This table brings together the lattice parameter a and density of 8 crystals with the rock-salt structure. The numbers come from calculations with PBEsol+D3(BJ) in the unnamed code. One column, the mean atomic mass, is simply worked out from the formula rather than calculated.

```
crystal  a (Å)  mean atomic mass (u)  density (g/cm³)
CsBr     7.065                106.41             4.01
SnAs     5.643                 96.82             7.16
AgBr     5.593                 93.89             7.13
ZrC      4.635                 51.62             6.88
HfC      4.577                 95.25            13.19
TaC      4.409                 96.48            14.96
TiC      4.257                 29.94             5.16
FeO      4.226                 35.92             6.33
```

- The largest lattice parameter a belongs to CsBr and the smallest lattice parameter a to FeO, with 7.065 Å and 4.226 Å respectively.
- There is a general tendency for a larger lattice parameter a to come with a higher mean atomic mass, with some exceptions.
- An exception to this trend shows up with TaC and AgBr. Although TaC has the higher mean atomic mass of the two (96.48 u against 93.89 u), its lattice parameter a is smaller, at 4.409 Å against 5.593 Å.
- Replacing one element by heavier members of its group gives TiC 4.257 Å, ZrC 4.635 Å, HfC 4.577 Å, with the lattice parameter a moving up and down rather than one way.